# Maximum gap near the Fermi level and change in volume per atom computed for point defects in crystals that contain boron

The table below lists the maximum gap near the Fermi level and change in volume per atom of 13 point defects in crystals that contain boron, all calculated with PBEsol in VASP.

```
crystal    crystal structure                                                                defect  max. gap near the Fermi level (eV)  change in volume (%)
LaB3O6                  C2/c                                             Y-doped, cell of 40 atoms                                5.02                −2.029
BN                  wurtzite                                            Ge-doped, cell of 36 atoms                                4.52                 4.457
AlInB4N6                  Cm                                            Zn-doped, cell of 36 atoms                                2.81                 3.739
ScBO3                   R-3c                                            Ni-doped, cell of 40 atoms                                2.55                 2.184
AlGaB3N5                 R3m                                            Zn-doped, cell of 40 atoms                                2.48                −0.287
Al3InB2N6                 P1                                                               16.7% O                                1.38                 1.511
In2B3N5                 Imm2                                                                 10% C                                1.35                 0.603
LaBN2                    P-1                                             C-doped, cell of 24 atoms                                1.15                 0.808
BP                      Imm2   As-doped, −1.2% biaxial strain in the (110) plane, cell of 32 atoms                                0.88                 0.462
B3AsP2                  Pmm2                                            Si-doped, cell of 24 atoms                                0.72                 3.900
Al2GaBP4                Pmm2                                            Si-doped, cell of 32 atoms                                0.64                 2.378
GaBAsP                   R3m  Si-doped, −1.2% biaxial strain in the (0001) plane, cell of 28 atoms                                0.46                 0.061
Mg3BN3              P6_3/mmc                                            Te-doped, cell of 42 atoms                                0.30                 2.921
```

The largest maximum gap near the Fermi level in the table belongs to Y-doped LaB3O6, at 5.02 eV, while Te-doped Mg3BN3 has the smallest, at 0.30 eV. No consistent trend links the maximum gap near the Fermi level to the change in volume per atom in these data. For the 4 crystals that contain phosphorus, the mean maximum gap near the Fermi level comes to 0.68 eV, and for the rest it comes to 2.40 eV.